Calculated density and mean nearest-neighbour distance of crystals that contain aluminium

This table gives calculated values of density and mean nearest-neighbour distance for 9 crystals that contain aluminium. The calculations were done with SevenNet-l3i5 in SevenNet. Bear in mind that the mean atomic mass needs no calculation of this kind, since it comes straight from the formula.

\begin{tabular}{lrrr}
\hline
crystal & density (g/cm³) & mean nearest-neighbour distance (Å) & mean atomic mass (u) \\
\hline
Al2NiPt (P4/mmm) & 9.51 & 2.565 & 77 \\
Zr10Al3Sb3 (P-62m) & 6.45 & 2.854 & 85 \\
Al3InN4 (C2/m) & 5.38 & 2.038 & 31 \\
Al2O3 (Ia-3) & 3.74 & 1.877 & 20 \\
AlGaCu2O4 (C2/m) & 5.54 & 1.896 & 36 \\
AlGa5P3N3 (Cm) & 4.56 & 2.059 & 43 \\
CaLiAlF6 (P-31m) & 2.59 & 1.953 & 21 \\
Hf2AlW2C3 (P-3m1) & 12.09 & 2.284 & 98 \\
AlRu (WC type) & 7.44 & 2.578 & 64 \\
\hline
\end{tabular}

Of the crystals in the table, Zr10Al3Sb3 has the largest mean nearest-neighbour distance, at 2.854 Å, and Al2O3 has the smallest, at 1.877 Å. Broadly speaking, where the mean nearest-neighbour distance is larger, the mean atomic mass is higher as well. Compare AlRu with Hf2AlW2C3. Although AlRu has the larger mean nearest-neighbour distance of the two (2.578 Å and 2.284 Å), its mean atomic mass of 64 u is lower than the 98 u of Hf2AlW2C3.

A calculation like this says nothing about whether all of these crystals can be made. Some exist only on paper.